### Films with (110) faces: calculated mean nearest-neighbour distance and surface energy

This table contains 9 films with (110) faces. Their mean nearest-neighbour distance and surface energy were computed in SevenNet 0.13.0 with SevenNet-0.

| crystal | crystal structure | film | mean nearest-neighbour distance (Å) | surface energy (J/m²) |
|---|---|---|---|---|
| MgZnO2(110) | P4/mmm | 8.5 Å | 2.1310 | 0.7 |
| CoMoSi(110) | half-Heusler | 9.8 Å | 2.3097 | 1.5 |
| MnFe3NiPt(110) | P4mm | 7.2 Å | 2.4139 | 1.6 |
| RuSi(110) | CsCl type | 8.2 Å | 2.4379 | 0.7 |
| Al2NiCu(110) | P4/mmm | 8.3 Å | 2.4604 | 1.0 |
| AlRu(110) | CsCl type | 8.4 Å | 2.5063 | 2.3 |
| NiIr(110) | P4/mmm | 15.1 Å | 2.5735 | 2.3 |
| Rh(110) | fcc | 6.7 Å | 2.5833 | 2.0 |
| Ba3ZnP2S(110) | P4/mmm | 6.6 Å | 2.7368 | 0.3 |

Across these crystals, the mean nearest-neighbour distance gives no clear indication of the surface energy. Although MnFe3NiPt(110) and RuSi(110) have almost equal mean nearest-neighbour distances (2.4139 Å and 2.4379 Å), their surface energies are clearly different, at 1.6 J/m² and 0.7 J/m².